## Films that contain barium: electron affinity, mean nearest-neighbour distance and band gap

The table lists 10 films that contain barium. For each, it gives the electron affinity, mean nearest-neighbour distance and band gap. All values were calculated with r2SCAN in VASP.

```
crystal         crystal structure    film  electron affinity (eV)  mean nearest-neighbour distance (Å)  band gap (eV)
BaSe(001)               rock salt  13.3 Å                    2.07                                 3.27           2.36
BaNa2S2(11-20)              P-3m1   6.8 Å                    1.84                                 2.82           2.52
BaClF(100)                 P4/nmm   8.7 Å                    0.71                                 2.75           5.89
BaCd2P2(10-11)              P-3m1   6.9 Å                    2.20                                 2.73           1.49
BaSnS2(010)                P2_1/c   6.2 Å                    1.62                                 2.68           2.49
Ba2S3(110)                 I4_1md   8.3 Å                    2.12                                 2.65           2.47
BaCeO3(001)                  Pnma   6.2 Å                    2.66                                 2.24           2.38
Ba2YTaO6(110)               Fm-3m   6.0 Å                    2.51                                 2.11           2.65
BaCuO2(001)                  Cmcm   4.0 Å                    3.25                                 2.02           0.62
BaGeO3(001)            P2_12_12_1  19.3 Å                    1.40                                 1.93           4.03
```

BaClF(100) has the largest band gap in the table, at 5.89 eV. BaCuO2(001) has the smallest, at 0.62 eV. Compare the band gap with the electron affinity. Crystals with a larger band gap mostly have a smaller electron affinity. This is a tendency, not a rule. Not every pair fits. Ba2YTaO6(110) has the larger band gap, 2.65 eV compared with 2.36 eV for BaSe(001). Its electron affinity, 2.51 eV, is larger than the 2.07 eV of BaSe(001).